# Results for crystals with the Heusler structure: Fermi velocities

Below are Fermi velocities for 8 crystals with the Heusler structure. These are calculated values, obtained with LDA in VASP 6.6.1. The geometries used here come from a prior PBE relaxation. Mean atomic masses are given from the formula and are not calculation results.

```
crystal  mean atomic mass (u)  mean Fermi velocity (×10⁵ m/s)
TiAlNi2                    48                           3.013
VCo2Si                     49                           1.718
VCo2Ge                     60                           1.555
LiNi2Sn                    61                           5.404
VCo2Sn                     72                           1.442
TiCo2Hg                    92                           2.792
VCo2Pb                     94                           1.308
TiTaRe2                   150                           6.174
```

No clear link between the Fermi velocity and the mean atomic mass is seen here.